Values of lattice parameter a and density for 12 crystals of space group P4/mmm that contain platinum are given below. They were calculated with the unnamed code at the HSE06 level.

```
crystal,a (Å),density (g/cm³)
Pt2WMo,2.6928,18.5
PtRh,2.7309,17.3
NiPt,2.7355,15.5
CuPt3,2.7406,18.8
CuPt,2.7492,15.8
Pt3Rh,2.7561,19.4
AgPt,2.7787,15.5
PdPt,2.7829,16.8
TiAlPt2,2.8195,13.2
CdPt,2.9901,15.0
Al6Cu3PtRu2,3.0381,7.7
Al2CuPt3,3.1458,13.9
```

Where the density is higher, the lattice parameter a is mostly smaller. The tendency does not hold for Pt3Rh and PtRh. Here Pt3Rh has the higher density, 19.4 g/cm³ against 17.3 g/cm³, but a larger lattice parameter a, 2.7561 Å against 2.7309 Å. PdPt is another exception. It has the higher density (16.8 g/cm³ against 15.5 g/cm³ for NiPt), but its lattice parameter a is larger: 2.7829 Å against 2.7355 Å. Al2CuPt3 and Pt2WMo mark the two ends of the lattice parameter a range. The value is 3.1458 Å for Al2CuPt3 and 2.6928 Å for Pt2WMo. Of the crystals listed, 3 contain aluminium. Their mean lattice parameter a is 3.0011 Å, against 2.7730 Å for the others.